# Lattice parameter a and density of crystals of the Cu3Au type that contain lithium

This table covers 10 crystals of the Cu3Au type that contain lithium. The columns give lattice parameter a and density, calculated with PBE in VASP 6.6.1. No calculation is needed for the mean atomic mass. The formula gives it.

| crystal | a (Å) | density (g/cm³) | mean atomic mass (u) |
|---|---|---|---|
| Li3Os | 3.732 | 6.7 | 52.76 |
| Li3H | 3.856 | 0.6 | 5.46 |
| LiS3 | 4.002 | 2.7 | 25.78 |
| Li3V | 4.095 | 1.7 | 17.94 |
| LiTa3 | 4.098 | 13.2 | 137.45 |
| Li3Ti | 4.134 | 1.6 | 17.17 |
| Li3Sc | 4.402 | 1.3 | 16.44 |
| LiSc3 | 4.538 | 2.5 | 35.45 |
| Li3Tm | 4.556 | 3.3 | 47.44 |
| CsLi3 | 5.117 | 1.9 | 38.43 |

The lattice parameter a is largest for CsLi3 (5.117 Å) and smallest for Li3Os (3.732 Å). Here the mean atomic mass says little about the lattice parameter a. No clear trend is seen.